**Table of band gap and density for crystals of space group C2/m that contain sulfur**

This table gives calculated band gap and density for 8 crystals of space group C2/m that contain sulfur. The calculations used PBE and were run in the unnamed code.

```
crystal     band gap (eV)  density (g/cm³)
SrIn2Te2S2           1.33              4.6
Y4S3N2               1.44              4.1
TiAsS3               0.63              3.0
Ta3S4                0.00              9.1
Zr3S2                0.00              5.8
ZrSb4S3              0.00              5.3
Hf3S5                0.00              6.9
Y2GeS4               1.41              3.6
```

At 9.1 g/cm³, Ta3S4 has the highest density in the table, and TiAsS3, at 3.0 g/cm³, has the lowest. Crystals with a larger band gap generally have a lower density. Compared with TiAsS3, Y4S3N2 has a larger band gap (1.44 eV versus 0.63 eV) but a higher density (4.1 g/cm³ versus 3.0 g/cm³), contrary to the general pattern. In most cases, PBE gives band gaps smaller than the measured ones.